Hydrogen interstitials in crystals that contain silicon and their defect formation energy and maximum shift of a host atom

Below, the table shows the defect formation energy and maximum shift of a host atom of 11 hydrogen interstitials in crystals that contain silicon, as we calculate them with SevenNet-0 in SevenNet 0.13.0.

```
crystal	crystal structure	defect	defect formation energy (eV)	max. shift of a host atom (Å)
SiO2	P4_12_12	H interstitial, cell of 25 atoms	2.4	0.02
WSi2	I4/mmm	H interstitial, cell of 28 atoms	1.2	0.12
NbSi2	P6_222	H interstitial, cell of 28 atoms	1.1	0.14
W2MoSi6	C222	H interstitial, cell of 37 atoms	1.0	0.14
Si	diamond	H interstitial, cell of 33 atoms	0.9	0.34
SiGe	R-3m	H interstitial, cell of 53 atoms	0.8	0.24
SiGe5Sn2	P3m1	H interstitial, cell of 33 atoms	0.7	0.38
SiSn3O8	Cmmm	H interstitial, cell of 25 atoms	0.6	0.35
MoSiC2	P6_3mc	H interstitial, cell of 33 atoms	0.4	0.04
TiSi3O8	C2/m	H interstitial, cell of 37 atoms	0.3	0.21
CrSi	P2_13	H interstitial, cell of 33 atoms	0.1	0.12
```

Of all the crystals here, the H interstitial in SiO2 shows the highest defect formation energy, at 2.4 eV, while the H interstitial in CrSi shows the lowest defect formation energy, at 0.1 eV. For this set of crystals, knowing the defect formation energy tells us little about the maximum shift of a host atom. I treat the defects as neutral and give their energies for atoms exchanged with the pure elements.